The following table holds calculated bulk modulus and band gap for 9 crystals of three elements. The calculations used GFN1-xTB and were run in tblite.

```
crystal  structure  bulk modulus (GPa)  band gap (eV)
Si3PbC4      P-43m                 180            2.3
B3AsP2        Pmm2                 159            1.8
HfSi5C6         Pm                 181            1.3
Si2SnN4       Imma                 215            1.2
AlB3P4       P-43m                 124            0.5
VW3S8         Pmm2                  56            0.0
Si2Ge5C      P-42m                  85            0.0
ZrWSe4       P-6m2                  50            0.0
VSi5C6       P-4m2                 174            0.0
```

In most cases, where the bulk modulus is higher, the band gap is larger too. Si2SnN4 and Si3PbC4 go against this tendency: Si2SnN4 has the higher bulk modulus of the two (215 GPa against 180 GPa), yet its band gap, 1.2 eV, is smaller than that of Si3PbC4, 2.3 eV.